For 6 films with (0001) faces, I calculated the work function and density of states near the Fermi level with LDA in PySCF 2.15.1. The results are in the table below. Before these calculations, the structures were relaxed with r2SCAN.

```
crystal        crystal structure    film  work function (eV)  DOS within 0.2 eV of the Fermi level (states/eV per atom)
HfCu2P2(0001)              P-3m1  18.2 Å               4.796                                                      0.141
WMo2(0001)             CdI2 type   8.2 Å               4.523                                                      0.832
Bi(0001)                    R-3m  15.5 Å               4.318                                                      0.132
ScSn3(0001)             P6_3/mmc  11.3 Å               4.227                                                      0.709
Al(0001)                P6_3/mmc   7.1 Å               4.117                                                      0.384
BaPb3(0001)                 R-3m  22.9 Å               3.367                                                      0.484
```

The largest work function belongs to HfCu2P2(0001) (4.796 eV), and the smallest work function to BaPb3(0001) (3.367 eV). There is no evident connection between the work function and the density of states near the Fermi level among these crystals.